This section reports the mean nearest-neighbour distance, minimum direct gap and density of 13 crystals of space group P1. The values were computed at the PBEsol level using VASP. The mean atomic mass is determined by the formula and does not depend on the calculations.

| crystal | mean nearest-neighbour distance (Å) | minimum direct gap (eV) | density (g/cm³) | mean atomic mass (u) |
|---|---|---|---|---|
| La3Y3TaNbSe14 | 2.67 | 0.69 | 6.1 | 93.77 |
| La3Y3TaNbS14 | 2.53 | 1.00 | 4.7 | 63.92 |
| Te2Se7 | 2.51 | 0.20 | 5.8 | 89.78 |
| Al5Ga3As8 | 2.46 | 1.22 | 4.3 | 58.97 |
| Ga6Sb2As3P | 2.44 | 0.20 | 5.3 | 76.47 |
| Al12BiSb2As3P6 | 2.42 | 0.61 | 3.5 | 49.45 |
| Al5InAs3P3 | 2.40 | 1.49 | 3.5 | 47.28 |
| Zn2Si2SbAsP2 | 2.33 | 0.73 | 4.4 | 55.70 |
| Cu4SiGeS6 | 2.20 | 0.49 | 4.3 | 45.60 |
| La3Y3TaNbO14 | 2.10 | 3.32 | 6.5 | 53.70 |
| ZrGe2S2O4 | 1.87 | 2.44 | 3.9 | 40.51 |
| ScAlGa2O6 | 1.86 | 3.23 | 4.7 | 30.74 |
| ScInSiGeO7 | 1.76 | 3.33 | 4.6 | 33.86 |

Where the mean nearest-neighbour distance is larger, the minimum direct gap is mostly smaller. The tendency does not hold for Al5Ga3As8 and Cu4SiGeS6. Of the two, Al5Ga3As8 has the larger mean nearest-neighbour distance, at 2.46 Å compared with 2.20 Å. Its minimum direct gap, however, is larger: 1.22 eV compared with 0.49 eV. La3Y3TaNbSe14 and Ga6Sb2As3P likewise do not follow the tendency. With 2.67 Å, La3Y3TaNbSe14 has a larger mean nearest-neighbour distance than Ga6Sb2As3P, which reaches 2.44 Å. The minimum direct gap of La3Y3TaNbSe14 is nonetheless larger, at 0.69 eV against 0.20 eV.